## Films with (010) faces compared by ionisation energy and band gap

For 8 films with (010) faces, we calculated the ionisation energy and band gap with SCAN in GPAW, and the results are listed in the table. Before these calculations, the structures had been relaxed with PBEsol, which is not the method used for the values here.

| crystal | crystal structure | film | ionisation energy (eV) | band gap (eV) |
|---|---|---|---|---|
| AlH3(010) | Pnnm | 11.0 Å | 6.577 | 3.391 |
| Li5BrCl4(010) | Immm | 10.3 Å | 6.500 | 5.704 |
| Sr2Ca2H7Br(010) | – | 14 Å, Br at the surface | 6.098 | 3.580 |
| NaAgH2F4(010) | C2/m | 8.8 Å | 5.957 | 3.090 |
| Al3Ga2As3P2(010) | Cm | 5.9 Å | 5.598 | 0.521 |
| Al3As2P(010) | Cc | 6.0 Å | 5.564 | 0.400 |
| AlGaB2N4(010) | Cm | 7.1 Å | 5.489 | 2.426 |
| Si3Ge4C(010) | Cm | 9.4 Å | 4.972 | 0.303 |

As a rule, the crystals with a larger band gap also have a higher ionisation energy, though the rule is not strict. Li5BrCl4(010) and AlH3(010) run against this: Li5BrCl4(010) has the larger band gap (5.704 eV against 3.391 eV), yet its ionisation energy is lower (6.500 eV against 6.577 eV).